## Values of maximum zone-centre phonon frequency without LO shift, minimum optical phonon frequency, lattice parameter a and density across crystals with the wurtzite structure

The table below holds the maximum zone-centre phonon frequency without LO shift, minimum optical phonon frequency, lattice parameter a and density of 11 crystals with the wurtzite structure, obtained from r2SCAN calculations performed in the unnamed code.

| crystal | max. phonon at Γ, no LO shift (cm⁻¹) | min. optical phonon at Γ (cm⁻¹) | a (Å) | density (g/cm³) |
|---|---|---|---|---|
| AlN | 740.1 | 249.6 | 3.1067 | 3.27 |
| GaP | 375.0 | 81.8 | 3.8421 | 4.13 |
| ZnS | 339.5 | 71.9 | 3.8060 | 4.13 |
| CdS | 295.4 | 42.3 | 4.1642 | 4.72 |
| CdSe | 184.0 | 34.0 | 4.3401 | 5.50 |
| InAs | 211.9 | 42.1 | 4.3105 | 5.53 |
| InSb | 175.2 | 31.6 | 4.6231 | 5.58 |
| ZnTe | 177.3 | 42.7 | 4.3121 | 5.61 |
| GaN | 696.7 | 142.6 | 3.1831 | 6.11 |
| InN | 573.3 | 87.0 | 3.5476 | 6.86 |
| InBi | 147.2 | 20.4 | 4.7666 | 6.97 |

A larger lattice parameter a mostly goes with a lower maximum zone-centre phonon frequency without LO shift. Compared with ZnS, GaP has a larger lattice parameter a, 3.8421 Å against 3.8060 Å, and nevertheless a higher maximum zone-centre phonon frequency without LO shift, 375.0 cm⁻¹ against 339.5 cm⁻¹. Going down the group for the varied element, the lattice parameter a increases at every step (AlN 3.1067 Å, GaN 3.1831 Å, InN 3.5476 Å).